Table of density of states near the Fermi level and mean nearest-neighbour distance, crystals of space group P-3m1 that contain sulfur

The table below lists the density of states near the Fermi level and mean nearest-neighbour distance of 14 crystals of space group P-3m1 that contain sulfur, calculated with PBE+D3(BJ) in VASP 6.6.1.

```
crystal	DOS within 0.2 eV of the Fermi level (states/eV per atom)	mean nearest-neighbour distance (Å)
ZrTiSe2S2	0.2	2.554
PtPbS4	0.2	2.543
TiPt2S6	0.2	2.401
GeSeS	0.2	2.495
TaSn2S6	0.2	2.538
Hf2TaSe2S4	0.3	2.540
TiSeS	0.3	2.467
VSn2S6	0.3	2.508
Ti3Se4S2	0.3	2.480
Ti2TaSe2S4	0.3	2.453
In2SeS2	0.4	2.498
HfNbS4	0.4	2.501
HfTeS	0.4	2.705
As3Se2S	0.6	2.704
```

No clear relation between the density of states near the Fermi level and the mean nearest-neighbour distance is apparent in this table. The largest mean nearest-neighbour distance in the table belongs to HfTeS, at 2.705 Å. The smallest belongs to TiPt2S6, at 2.401 Å.